## Computed distance to the site's neighbours and maximum gap near the Fermi level of point defects in crystals that contain oxygen

This table holds the distance to the site's neighbours and maximum gap near the Fermi level that I calculated for 17 point defects in crystals that contain oxygen. The calculations were done with PBEsol in GPAW.

```
crystal    crystal structure                                                                defect  mean distance to neighbours (Å)  max. gap near the Fermi level (eV)
SnO2                       –                                     In-doped, sheet, cell of 36 atoms                           2.1590                                2.74
NaScO2                  R-3m  Cd-doped, +4.5% biaxial strain in the (0001) plane, cell of 28 atoms                           2.5595                                2.71
HfO2                P4_2/mnm                                             C-doped, cell of 24 atoms                           2.2098                                1.31
MgZn5O6                 P3m1                                             F-doped, cell of 36 atoms                           2.1728                                0.59
SiO2                  rutile                        12.5% N, +1% biaxial strain in the (001) plane                           1.8168                                3.62
SiGeO4                  Cmmm                                             F-doped, cell of 24 atoms                           2.0502                                2.21
BaAlBO3F2              P-62c                                                                25% La                           2.7904                                6.11
GeO2                  P3_221                                                              11.1% Al                           1.7651                                3.12
GeSnO4                  Cmmm                                            Hf-doped, cell of 24 atoms                           2.0679                                1.31
CaCO3                   R-3c                                                              16.7% Al                           1.6988                                4.79
SrTiO3      cubic perovskite                                            Ni-doped, cell of 40 atoms                           1.8958                                0.47
NaRhO2                  R-3m                        25% Mg, −3% biaxial strain in the (0001) plane                           2.1376                                0.23
La2SO2                 P-3m1                                             Y-doped, cell of 30 atoms                           2.2742                                2.95
TiGeO3                     –                                                       16.7% Sb, sheet                           1.9782                                1.63
Y2Si2O7                 C2/m                                                                25% Al                           1.7627                                4.74
ZnIn2O4               spinel                                                                25% Ge                           2.0055                                0.90
Ba3Zr2O7              I4/mmm                                             P-doped, cell of 24 atoms                           2.6532                                1.68
```

I see no clear relation between the distance to the site's neighbours and the maximum gap near the Fermi level in this table.